The table below lists the band gaps of 10 crystals that contain oxygen, as calculated with WC in Quantum ESPRESSO. The structures used here were obtained beforehand by relaxation with PBE. Unlike the other columns, the mean atomic mass was not calculated but derived from the formula.

```
crystal    structure  mean atomic mass (u)  band gap (eV)
AlPO4           P2_1                  20.3            5.5
MgZn2O3           Cm                  33.8            1.3
CdFe5O8        F-43m                  37.1            0.0
AlInO3           R32                  38.0            2.2
Ga2CO            R3m                  41.9            0.0
GeSnO4            P2                  42.6            2.2
HfSiO4          R-3m                  45.1            4.1
Sr2MgIrO6      Fm-3m                  48.8            0.0
CsLaZr2O6       Amm2                  55.0            3.1
CsYHf2O6      P4/mmm                  67.5            2.9
```

Within this table, the mean atomic mass gives no clear indication of the band gap.